**Crystals of space group P2/m that contain tellurium: calculated lattice parameter b, lattice parameter a and density**

The following table gives calculated values of lattice parameter b, lattice parameter a and density for 8 crystals of space group P2/m that contain tellurium. The calculations were carried out in CP2K 2026.2 at the optB88-vdW level.

| crystal | b (Å) | a (Å) | density (g/cm³) |
|---|---|---|---|
| PtMoTe4 | 3.830 | 6.024 | 8.07 |
| PdMoTe4 | 3.778 | 6.046 | 7.25 |
| ZrNbTe2S2 | 3.640 | 6.355 | 5.49 |
| ZrHfTe2Se2 | 3.892 | 6.681 | 6.49 |
| ZrSnTe4 | 4.042 | 6.687 | 5.90 |
| HfSnTe4 | 4.033 | 6.727 | 6.63 |
| ZrHfTi2Te8 | 3.928 | 6.786 | 6.39 |
| BiSbTe3 | 4.451 | 7.718 | 6.66 |

Of all the crystals listed, BiSbTe3 shows the largest lattice parameter a (7.718 Å) and PtMoTe4 the smallest (6.024 Å). On the whole, the lattice parameter a is larger where the lattice parameter b is larger, even if not every pair of crystals follows this pattern. An exception to the trend appears when PtMoTe4 is compared with ZrNbTe2S2. The lattice parameter b of PtMoTe4, 3.830 Å, is larger than that of ZrNbTe2S2, 3.640 Å, and still its lattice parameter a is smaller, 6.024 Å against 6.355 Å.